Point defects in crystals that contain silicon: distance to the site's neighbours, change in volume per atom and maximum atomic spin moment

Below are the distance to the site's neighbours, change in volume per atom and maximum atomic spin moment of 7 point defects in crystals that contain silicon. All values were calculated with r2SCAN in VASP.

| crystal | crystal structure | defect | mean distance to neighbours (Å) | change in volume (%) | max. spin moment of an atom (μB) |
|---|---|---|---|---|---|
| Si5SnN8 | Pm | O-doped, cell of 28 atoms | 1.6506 | −0.8 | 0.2 |
| SiO2 | P4_12_12 | 12.5% Sb | 1.9637 | 6.9 | 0.2 |
| Si2GeN4 | Pm | 6.25% C | 1.8386 | 1.4 | 0.4 |
| SiGeO4 | Cmmm | 12.5% N, −1% biaxial strain in the (001) plane | 1.8567 | 0.9 | 0.6 |
| SiC | zinc blende | 3.7% V | 1.9620 | 0.7 | 1.0 |
| Si6Ge5C | P3m1 | V-doped, cell of 36 atoms | 2.4316 | 0.6 | 1.8 |
| W3MoSi8 | Cmmm | Fe-doped, cell of 36 atoms | 2.5777 | −0.7 | 1.9 |

The distance to the site's neighbours of Fe-doped W3MoSi8, 2.5777 Å, is the largest value in the table, and that of O-doped Si5SnN8, 1.6506 Å, is the smallest. As a tendency, the distance to the site's neighbours increases with the maximum atomic spin moment, so crystals with a larger maximum atomic spin moment mostly show a larger distance to the site's neighbours. SiGeO4 with 12.5% N and SiO2 with 12.5% Sb break the pattern. The maximum atomic spin moment is 0.6 μB for SiGeO4 with 12.5% N and 0.2 μB for SiO2 with 12.5% Sb, yet the distance to the site's neighbours of SiGeO4 with 12.5% N, 1.8567 Å, is smaller than the 1.9637 Å of SiO2 with 12.5% Sb.